## Table of volume per atom, density and maximum zone-centre phonon frequency without LO shift for crystals of space group R3m

Ran 9 crystals of space group R3m in tblite with GFN1-xTB. The table lists the resulting volume per atom, density and maximum zone-centre phonon frequency without LO shift. Mean atomic mass was taken from the chemical formula. No calculation involved.

| crystal | mean atomic mass (u) | volume per atom (Å³) | density (g/cm³) | max. phonon at Γ, no LO shift (cm⁻¹) |
|---|---|---|---|---|
| In5As4N | 88.78 | 25.316 | 5.82 | 430.57 |
| Ge5Sn4C | 85.00 | 25.274 | 5.58 | 582.67 |
| In4As2PN | 81.76 | 24.468 | 5.55 | 440.84 |
| Al2Ga3BiAs4 | 77.18 | 25.613 | 5.00 | 314.03 |
| Al2GaInBAs5 | 62.39 | 21.142 | 4.90 | 605.93 |
| Al4Ga3As7 | 60.11 | 22.639 | 4.41 | 362.18 |
| GaIn3BN5 | 49.50 | 13.996 | 5.87 | 1037.11 |
| Al5As4P | 46.56 | 21.581 | 3.58 | 418.24 |
| TiSi4C5 | 22.03 | 11.273 | 3.24 | 796.26 |

Mean atomic mass and density tend to rise together here. There are exceptions. Compare In4As2PN and GaIn3BN5. In4As2PN has the higher mean atomic mass, 81.76 u against 49.50 u. But its density is lower, 5.55 g/cm³ against 5.87 g/cm³. Why is In4As2PN less dense than GaIn3BN5, with heavier atoms? The volume per atom is 24.468 Å³ for In4As2PN and 13.996 Å³ for GaIn3BN5. Density is mean atomic mass divided by volume per atom. The extra volume outweighs the extra mass. Largest value of density is for GaIn3BN5 (5.87 g/cm³). Smallest is for TiSi4C5 (3.24 g/cm³).